### Table of minimum direct gap and effective electron mass for crystals that contain scandium

Listed below are 16 crystals that contain scandium with their minimum direct gap and effective electron mass, all calculated with PBEsol using VASP 6.6.1.

| crystal | structure | minimum direct gap (eV) | electron mass (mₑ) |
|---|---|---|---|
| ScAlIn2N4 | P3m1 | 0.95 | 0.17 |
| ScGa4InN6 | P3m1 | 0.99 | 0.18 |
| Sc5In3N8 | P3m1 | 0.90 | 0.19 |
| Sc4Al2GaInN8 | Cmmm | 0.78 | 0.26 |
| Sc5Al2InN8 | I-4m2 | 2.33 | 0.35 |
| Y2ScInN4 | Cm | 1.29 | 0.37 |
| Sc2AlGa2N5 | R-3m | 1.76 | 0.39 |
| Y3Sc2B3N8 | Pm | 0.95 | 0.44 |
| NaSc2AgO4 | C2/m | 2.83 | 0.48 |
| Sc5InN6 | Cm | 1.79 | 0.52 |
| Ba2ScTaO6 | Fm-3m | 3.02 | 0.55 |
| LuScAl2O6 | Fm-3m | 1.79 | 0.64 |
| Sc3Si2N3O4 | I-4m2 | 2.30 | 0.67 |
| ScBN2 | Pna2_1 | 1.83 | 0.93 |
| BaScNbSnO6 | R3m | 2.36 | 0.99 |
| ScNbO4 | P2/c | 3.57 | 1.67 |

A larger effective electron mass mostly goes with a larger minimum direct gap in this table. ScBN2 has a larger effective electron mass than NaSc2AgO4, 0.93 mₑ against 0.48 mₑ. Its minimum direct gap is nevertheless smaller, 1.83 eV against 2.83 eV. ScNbO4 has the largest minimum direct gap in the set, 3.57 eV, while Sc4Al2GaInN8 has the smallest minimum direct gap, 0.78 eV.